This table gives the mean nearest-neighbour distance and elastic constant C33 of 17 crystals of space group I4/mmm that contain sulfur as calculated with PET-OMAD-S in UPET.

```
crystal,mean nearest-neighbour distance (Å),C33 (GPa)
Pb5Te4S,3.10,117.0
La3Te2S,2.97,137.3
Pb3SeS2,2.95,131.3
Pb5SeS4,2.94,134.0
SnPb2SeS2,2.92,136.4
La3TeS2,2.92,166.8
Sn4PbS5,2.85,147.4
Ge3Te2S,2.75,158.3
ZnPb3Se2S2,2.74,118.9
MgPb2SeS2,2.72,110.3
Cd2SnS3,2.69,136.7
Ba3Lu2S6,2.67,75.5
Ba3Sc2S6,2.62,83.0
TlCu2S2,2.51,59.1
TlNi2S2,2.43,53.8
Nb2S5,2.32,50.7
Ta2S5,2.31,53.5
```

Crystals with a larger mean nearest-neighbour distance tend to have a higher elastic constant C33 as well. The mean nearest-neighbour distance of Pb5Te4S is larger than that of Ge3Te2S, 3.10 Å compared with 2.75 Å, and still its elastic constant C33 is lower: 117.0 GPa for Pb5Te4S, 158.3 GPa for Ge3Te2S. No crystal here exceeds La3TeS2 in elastic constant C33, which reaches 166.8 GPa, and none falls below Nb2S5, which comes to 50.7 GPa.